# Calculated mean nearest-neighbour distance and maximum atomic spin moment of crystals of three elements

The entries in the table are the mean nearest-neighbour distance and maximum atomic spin moment of 15 crystals of three elements, computed with r2SCAN in the unnamed code. No calculation enters the mean atomic mass. It follows from the formula of each crystal.

```
crystal                    mean nearest-neighbour distance (Å)  max. spin moment of an atom (μB)  mean atomic mass (u)
Cs2OsBr6 (Fm-3m)                                          2.79                              1.26                   104
Mn2AuPd (Pmmm)                                            2.75                              4.13                   103
FeRu2Sn (Heusler)                                         2.68                              3.35                    94
Na3CrI6 (P-31c)                                           2.90                              3.12                    88
NbNiGe2 (P4/nmm)                                          2.51                              0.44                    74
Co3Ni3Ru (R3m)                                            2.47                              2.00                    65
CrAg2O2 (P-3m1)                                           2.07                              2.44                    60
Al2Ni5Pd (I4/mmm)                                         2.53                              0.39                    57
Mn6AlNi (Pm-3)                                            2.48                              3.69                    52
GdGa3O6 (R3)                                              1.97                              6.90                    46
CaRuO3 (cubic perovskite)                                 2.11                              1.15                    38
GaFeO3 (R32)                                              1.93                              3.79                    35
MgCuO2 (P-6m2)                                            2.02                              0.34                    30
NaCrO2 (C2/m)                                             2.09                              2.42                    27
FeBO3 (R-3c)                                              1.51                              4.03                    23
```

The largest mean nearest-neighbour distance in the table belongs to Na3CrI6 (2.90 Å), the smallest to FeBO3 (1.51 Å). The mean atomic mass and the mean nearest-neighbour distance go roughly hand in hand: a higher mean atomic mass usually comes with a larger mean nearest-neighbour distance. GdGa3O6 and NaCrO2 show that the rule can fail. The mean atomic mass is higher for GdGa3O6 (46 u) than for NaCrO2 (27 u), whereas the mean nearest-neighbour distance is smaller for GdGa3O6 (1.97 Å) than for NaCrO2 (2.09 Å).